Calculated defect formation energy, outward shift of the neighbours and maximum atomic spin moment of point defects in crystals that contain oxygen

Below are defect formation energy, outward shift of the neighbours and maximum atomic spin moment of 11 point defects in crystals that contain oxygen. All values were calculated with r2SCAN in the unnamed plane-wave code.

| crystal | crystal structure | defect | defect formation energy (eV) | mean outward shift of neighbours (Å) | max. spin moment of an atom (μB) |
|---|---|---|---|---|---|
| CaRuPb2O6 | R-3 | Ca-on-Pb antisite, cell of 30 atoms | -4.01 | -0.04 | 1.5 |
| RuBi6O12 | R-3 | O vacancy (next to 2 Bi), cell of 37 atoms | 0.81 | 0.21 | 1.7 |
| Ba2RuPbO6 | I4/m | Pb-on-Ba antisite, cell of 30 atoms | 4.38 | 0.00 | 1.8 |
| Al2CoO4 | spinel | O vacancy, cell of 55 atoms | 6.43 | -0.08 | 2.4 |
| MnAl2O4 | spinel | O vacancy, cell of 55 atoms | 6.43 | -0.07 | 4.0 |
| MgZnO2 | P-4m2 | Mg vacancy, cell of 31 atoms | 8.91 | 0.21 | 0.3 |
| La2O3 | Ia-3 | La vacancy (site 2 of 2), cell of 39 atoms | 14.01 | 0.49 | 0.2 |
| LuScSi2O7 | C2 | Si vacancy, cell of 32 atoms | 15.69 | 0.20 | 0.9 |
| ZrTi3O8 | P2 | Ti vacancy (site 1 of 3), cell of 23 atoms | 16.28 | 0.15 | 0.8 |
| ZrHf3O8 | I-42m | Hf vacancy (site 2 of 2), cell of 47 atoms | 17.07 | 0.04 | 0.7 |
| Ba4Zr3SnO12 | P4/mmm | Zr vacancy (site 1 of 2), cell of 39 atoms | 17.79 | 0.09 | 0.5 |

Outward shift of the neighbours ranges from -0.08 Å for the O vacancy in Al2CoO4 to 0.49 Å for the La vacancy in La2O3. Crystals with a larger maximum atomic spin moment mostly have a smaller outward shift of the neighbours. An exception: the O vacancy in RuBi6O12 has a larger maximum atomic spin moment than the Hf vacancy in ZrHf3O8 (1.7 μB against 0.7 μB), while its outward shift of the neighbours is larger (0.21 Å against 0.04 Å).